Calculated band gaps of crystals that contain sulfur

For 10 crystals that contain sulfur, the band gaps were calculated with PySCF at the HSE06 level and are given in the table. The calculations used crystal structures relaxed with PBEsol. The mean atomic mass depends only on the formula and is therefore not a calculated result.

| crystal | mean atomic mass (u) | band gap (eV) |
|---|---|---|
| Ge2TeS (Cm) | 76 | 0.835 |
| Pb2TeS (R-3m) | 144 | 0.785 |
| Tl3AsS3 (R3m) | 112 | 1.234 |
| Cd4SeS3 (P3m1) | 78 | 1.521 |
| CdS (wurtzite) | 72 | 1.958 |
| SnS (Pnma) | 75 | 1.063 |
| Ge3TeSeS (Cm) | 76 | 0.651 |
| CdHgSeS (R3m) | 106 | 0.457 |
| CdZnS2 (P3m1) | 60 | 2.280 |
| Zn2CdS3 (P3m1) | 57 | 2.384 |

The mean atomic mass and the band gap tend to change in opposite directions: crystals with a higher mean atomic mass mostly have a smaller band gap. The trend is broken by Tl3AsS3 and Ge3TeSeS. With 112 u, Tl3AsS3 has a higher mean atomic mass than Ge3TeSeS with 76 u, but the band gap of Tl3AsS3 (1.234 eV) is larger than that of Ge3TeSeS (0.651 eV). Pb2TeS and CdHgSeS also deviate from the trend: Pb2TeS has the higher mean atomic mass (144 u against 106 u), but its band gap is larger (0.785 eV against 0.457 eV). The largest band gap in the table is that of Zn2CdS3, 2.384 eV, and the smallest is that of CdHgSeS, 0.457 eV.